The table below lists the minimum optical phonon frequency and effective hole mass of 10 crystals of space group P3m1, all calculated with PBEsol in VASP 6.6.1.

| crystal | min. optical phonon at Γ (cm⁻¹) | hole mass (mₑ) |
|---|---|---|
| YScN2 | 225.4 | 0.4 |
| BeCd2Te2Se | 22.8 | 0.2 |
| MgCd3TeSe3 | 24.9 | 0.3 |
| ScInBN3 | -528.2 | 0.6 |
| KLaZnH6 | 118.7 | 0.5 |
| ScGaO3 | 75.0 | 1.1 |
| YScO3 | 158.2 | 0.9 |
| La2YScO6 | 70.0 | 2.8 |
| Al3GaIn2N6 | 57.5 | 0.6 |
| Si4GeC5 | 133.7 | 0.6 |

In this set, YScN2 stands at the top in minimum optical phonon frequency, with 225.4 cm⁻¹, and ScInBN3 at the bottom, with -528.2 cm⁻¹. Knowing the effective hole mass of a crystal in this table does not allow a reliable guess at its minimum optical phonon frequency. By convention, the table gives imaginary phonon frequencies as negative values. When a structure has an imaginary frequency, it is not stable in that form.